The table lists bulk modulus, mean nearest-neighbour distance and Poisson's ratio for 11 crystals of space group R3m. All values were calculated with MACE-MPA-0 in MACE.

| crystal | bulk modulus (GPa) | mean nearest-neighbour distance (Å) | Poisson's ratio |
|---|---|---|---|
| ZrHf2NbO8 | 259 | 2.18 | 0.337 |
| Si3Ge5C2 | 78 | 2.16 | 0.312 |
| Zr2HfNbN4 | 270 | 2.26 | 0.312 |
| Ga5SbAs2P2 | 64 | 2.44 | 0.279 |
| Zn2CdCu2O5 | 113 | 2.01 | 0.399 |
| TlCdSbS | 39 | 2.73 | 0.361 |
| Li2Ga2CdSn | 35 | 2.73 | 0.290 |
| ZnCuTeS | 52 | 2.37 | 0.370 |
| EuTlSeS | 30 | 2.99 | 0.306 |
| Ge2Sn5Pb3 | 34 | 2.80 | 0.378 |
| Sc3In2N5 | 122 | 2.14 | 0.348 |

The highest bulk modulus is that of Zr2HfNbN4, at 270 GPa. The lowest bulk modulus is that of EuTlSeS, at 30 GPa. There is a tendency here. Crystals with a higher bulk modulus usually have a smaller mean nearest-neighbour distance. An example that breaks the trend is Zr2HfNbN4, whose bulk modulus of 270 GPa is higher than the 113 GPa of Zn2CdCu2O5, but whose mean nearest-neighbour distance of 2.26 Å is larger than the 2.01 Å of Zn2CdCu2O5. Mean bulk modulus: 40 GPa for the 3 crystals that contain sulfur, 122 GPa for the rest.